Using VASP with r2SCAN, we calculated the mean nearest-neighbour distance, formation energy and effective hole mass of 14 crystals that contain indium. The results are tabulated here.

```
crystal,structure,mean nearest-neighbour distance (Å),formation energy (eV/atom),hole mass (mₑ)
Sc2AlInO6,R3,1.9775,-3.19,1.8
Y2ScAl8InN12,Cm,1.9353,-1.58,1.5
ScAlInN3,Imm2,2.1298,-1.07,0.6
YAl2In2N5,I-4m2,2.0329,-0.92,0.8
YAlIn2N4,C2/m,2.2167,-0.70,0.5
GaInCd4Ag2Se8,Amm2,2.5634,-0.64,0.2
Al2GaInP4,R3m,2.3827,-0.57,0.3
Al5In2As6P,Cm,2.4593,-0.56,0.3
ScGaIn4N6,Cm,2.0600,-0.50,0.5
AlGa4InAs5P,Cm,2.4379,-0.47,0.2
AlGaIn4As3P3,Cm,2.4813,-0.42,0.2
Ga2In4As5P,Cm,2.4977,-0.40,0.1
AlIn2Sb3,Imm2,2.7291,-0.25,0.1
Al2GaIn2Sb5,Cm,2.7011,-0.24,0.1
```

Across the set, mean nearest-neighbour distance spans 1.9353 Å (Y2ScAl8InN12) to 2.7291 Å (AlIn2Sb3). Where the mean nearest-neighbour distance is larger, the effective hole mass is usually smaller. For Sc2AlInO6 and Y2ScAl8InN12, the trend is reversed: 1.9775 Å against 1.9353 Å in mean nearest-neighbour distance, but 1.8 mₑ against 1.5 mₑ in effective hole mass, so the effective hole mass of Sc2AlInO6 is larger.